**Computed band gap, mean nearest-neighbour distance, ionisation energy and electron affinity for films that contain arsenic**

Here we look at 10 films that contain arsenic. For each one, PBEsol calculations in VASP gave the band gap, mean nearest-neighbour distance, ionisation energy and electron affinity shown in the table.

```
crystal	crystal structure	film	band gap (eV)	mean nearest-neighbour distance (Å)	ionisation energy (eV)	electron affinity (eV)
AlIn4AsP4(11-20)	R3m	4.1 Å	1.8	2.44	5.46	3.70
YAsO4(001)	I4_1/a	8.4 Å	3.7	1.81	7.41	3.71
Ga5SbAs4(010)	Cm	4.1 Å	1.4	2.42	5.12	3.77
AlGaInAs3(11-20)	P3m1	8.2 Å	1.0	2.47	5.12	4.07
In3SbAsP(010)	Imm2	10.9 Å	0.5	2.62	4.66	4.17
AlIn5As6(010)	Cm	12.7 Å	0.7	2.56	4.95	4.21
AlGa3As2P2(010)	Cm	9.8 Å	0.8	2.37	5.22	4.45
GaTlAsP(11-20)	R3m	6.2 Å	0.4	2.42	5.05	4.66
CdSnAs2(110)	I-42d	6.5 Å	0.3	2.60	4.98	4.73
B3AsP2(110)	–	10 Å, As at the surface	0.4	1.94	5.20	4.81
```

Crystals with a higher ionisation energy mostly have a smaller mean nearest-neighbour distance. An exception is AlIn4AsP4(11-20): its ionisation energy is higher than that of B3AsP2(110) (5.46 eV against 5.20 eV), yet its mean nearest-neighbour distance is larger (2.44 Å against 1.94 Å). For AlGaInAs3(11-20) the ionisation energy is 5.12 eV and the mean nearest-neighbour distance 2.47 Å. For B3AsP2(110) these are 5.20 eV and 1.94 Å: nearly the same ionisation energy, clearly different mean nearest-neighbour distance.